## Computed Fermi velocity, density and lattice parameter a of crystals with the Heusler structure

Calculated Fermi velocity, density and lattice parameter a of 7 crystals with the Heusler structure are collected in the table. All values were obtained with RPBE in SIESTA.

| crystal | mean Fermi velocity (×10⁵ m/s) | density (g/cm³) | a (Å) |
|---|---|---|---|
| TiAl2Ag | 2.86 | 5.15 | 6.467 |
| TiAlNi2 | 2.96 | 6.13 | 5.928 |
| TiNi2B | 2.49 | 6.70 | 5.590 |
| ZrTiNi2 | 3.05 | 6.97 | 6.253 |
| TiAlRu2 | 3.23 | 7.99 | 6.129 |
| TiNi2Pt | 2.60 | 11.11 | 5.994 |
| NbIrRu2 | 2.24 | 13.05 | 6.282 |

In this table, the density and the lattice parameter a vary largely independently of each other. Averaged over the 4 crystals that contain nickel, the lattice parameter a is 5.941 Å, against 6.293 Å for the other crystals.

RPBE usually gives volumes slightly larger than measured, and therefore densities slightly too low.